Below are Fermi velocities of 11 crystals that contain nitrogen. They come from RPBE calculations run in SIESTA. The geometries used here were relaxed with PBE first. The mean atomic mass comes directly from the formula, not from the calculations.

```
crystal	mean Fermi velocity (×10⁵ m/s)	mean atomic mass (u)
HfN (rock salt)	10.744	96.25
HfN (zinc blende)	7.446	96.25
TiN (rock salt)	7.066	30.94
TiMoN2 (P4/mmm)	5.184	42.96
HfN (NiAs type)	5.000	96.25
HfMoN2 (P4/mmm)	4.825	75.61
ZrMoN2 (P4/mmm)	4.779	53.80
V2CN (P4/mmm)	4.459	31.98
HfN (wurtzite)	3.761	96.25
VMoN2 (P4/mmm)	3.566	43.73
WMoN2 (P3m1)	3.527	76.95
```

The mean atomic mass and the Fermi velocity show no clear relation in this table. The Fermi velocity in TiMoN2 5.184 ×10⁵ m/s, ZrMoN2 4.779 ×10⁵ m/s, HfMoN2 4.825 ×10⁵ m/s is not monotonic. Yet only one element changes, down its group. The mean Fermi velocity is 4.376 ×10⁵ m/s among the 5 crystals that contain molybdenum. It is 6.413 ×10⁵ m/s among the others.